Crystals of space group P-4m2 that contain sulfur, calculated lattice parameter a and density

The table lists the lattice parameter a and density of 8 crystals of space group P-4m2 that contain sulfur, calculated with PET-OMAD-S+D3(BJ) in UPET. The formula, not the calculation, gives the mean atomic mass.

| crystal | a (Å) | density (g/cm³) | mean atomic mass (u) |
|---|---|---|---|
| SnSO | 3.625 | 5.20 | 56 |
| Zn6SeS5 | 3.785 | 4.56 | 53 |
| Zn2SeS | 3.848 | 4.99 | 60 |
| CdZnS2 | 3.890 | 4.73 | 60 |
| Mg2SeS | 4.055 | 2.82 | 40 |
| Hg6SeS5 | 4.145 | 7.96 | 120 |
| Mg2TeS | 4.237 | 3.26 | 52 |
| Cd2TeS | 4.303 | 5.66 | 96 |

The largest lattice parameter a belongs to Cd2TeS (4.303 Å), the smallest lattice parameter a to SnSO (3.625 Å). Knowing the mean atomic mass says little here about the lattice parameter a. Of the crystals, 3 contain zinc. Their mean lattice parameter a is 3.841 Å, against 4.073 Å for the rest.